## Crystals of space group R3 that contain oxygen: lattice parameter a, band gap and net spin moment per atom

The lattice parameter a, band gap and net spin moment per atom shown for the following 19 crystals of space group R3 that contain oxygen were obtained by calculation, with PBEsol as the method and VASP 6.6.1 as the code.

```
crystal,a (Å),band gap (eV),net moment per atom (μB)
AlNiBi2O6,5.41,0.000,0.1
Fe2BiSbO6,5.44,0.000,0.6
Ti3InO6,5.20,0.000,0.3
FeSnBi2O6,5.75,0.000,0.4
HfTiFeNiO6,5.16,0.000,0.6
ScMn2BiO6,5.33,0.000,0.8
LaSc2TiO6,5.45,0.000,0.1
Fe3SeO6,5.17,0.000,0.4
MgCuGeSnO6,5.13,0.000,0.1
ZnCuSn2O6,5.27,0.000,0.1
NiCu2WO6,5.05,0.000,0.4
Sc2TiSbO6,5.43,0.175,0.1
BaSrLaRuO6,6.04,0.212,0.3
Zr2CoNiO6,5.31,0.284,0.5
Fe2SnPbO6,5.39,0.360,0.0
Ga3FeO6,5.02,0.588,0.5
NiSnBi2O6,5.67,0.822,0.2
InNi2PO6,4.98,0.973,0.0
MgTi2NiO6,5.02,1.199,0.2
```

The lattice parameter a does not follow the band gap in any clear way across this set. At 6.04 Å, the lattice parameter a of BaSrLaRuO6 is the largest in the set. At the other end is InNi2PO6, with 4.98 Å. Of the crystals listed, 5 contain bismuth. Their mean lattice parameter a is 5.52 Å, compared with 5.26 Å for the others. As is common for PBEsol, the calculated band gaps are likely smaller than measured ones.